Listed are 6 crystals of space group P3m1 that contain sulfur together with their shear modulus and minimum direct gap. The numbers come from calculations with PBE, run in CP2K 2026.2.

```
crystal    shear modulus (GPa)  minimum direct gap (eV)
ZnHgS2                      22                     0.36
LiInS2                      14                     0.54
ZnCd2SeS2                   19                     0.56
ZnCd2S3                     20                     1.13
CdZnS2                      22                     1.24
LiAlS2                      19                     1.42
```

If you sort the entries by minimum direct gap, the shear modulus does not follow any clear pattern.